Density and net spin moment per atom of crystals that contain nitrogen

Here we compare 6 crystals that contain nitrogen by their density and net spin moment per atom. All values come from calculations with PBEsol in the unnamed plane-wave code.

```
crystal    structure  density (g/cm³)  net moment per atom (μB)
Co3InN         Pm-3m            9.313                      0.52
AlFe6AsN2      I-42m            7.691                      0.41
Co4Ni4CN      P4/mmm            8.232                      0.80
Ti3CN            R3m            4.973                      0.05
Ho3YN4         Pm-3m            9.492                      1.50
NbCrN2         Fd-3m            7.565                      0.53
```

- Of all entries, Ho3YN4 has the highest density, at 9.492 g/cm³, and Ti3CN the lowest density, at 4.973 g/cm³.
- The density and the net spin moment per atom tend to rise together: a higher density usually comes with a larger net spin moment per atom.
- The tendency does not hold for Co3InN and Co4Ni4CN. Although Co3InN has a higher density (9.313 g/cm³ against 8.232 g/cm³), its net spin moment per atom is smaller than that of Co4Ni4CN (0.52 μB against 0.80 μB).
- A similar density, 9.313 g/cm³ for Co3InN and 9.492 g/cm³ for Ho3YN4, does not bring a similar net spin moment per atom. The values are 0.52 μB and 1.50 μB.